Below you will find 7 point defects in crystals that contain cobalt, together with their distance to the site's neighbours and change in volume per atom. These numbers were calculated using MACE and MACE-MPA-0.

| crystal | crystal structure | defect | mean distance to neighbours (Å) | change in volume (%) |
|---|---|---|---|---|
| NbCo4Mo | F-43m | 25% Fe | 2.3588 | 1.43 |
| Co3Ni2Si10 | C2/m | 10% Al | 2.4063 | 1.16 |
| BaCo2As2 | I4/mmm | 10% Zn | 2.4934 | 0.98 |
| Al2CoNi3 | P4mm | Ga-doped, cell of 24 atoms | 2.4587 | 0.22 |
| CoSe2 | Pa-3 | 12.5% Cl | 2.5531 | 0.04 |
| MnCo2Si | Heusler | 25% Fe | 2.4215 | −0.48 |
| Co3Sn2S2 | R-3m | Ge-doped, cell of 28 atoms | 2.5744 | −0.97 |

There is a tendency here: the larger the change in volume per atom, the smaller the distance to the site's neighbours. It does not hold for every pair. Not every pair follows this. The distance to the site's neighbours of BaCo2As2 with 10% Zn (2.4934 Å) is larger than that of MnCo2Si with 25% Fe (2.4215 Å), even though BaCo2As2 with 10% Zn has a larger change in volume per atom, 0.98 % against −0.48 %. Of the crystals in the table, NbCo4Mo with 25% Fe has the largest change in volume per atom, at 1.43 %, and Ge-doped Co3Sn2S2 has the smallest, at −0.97 %.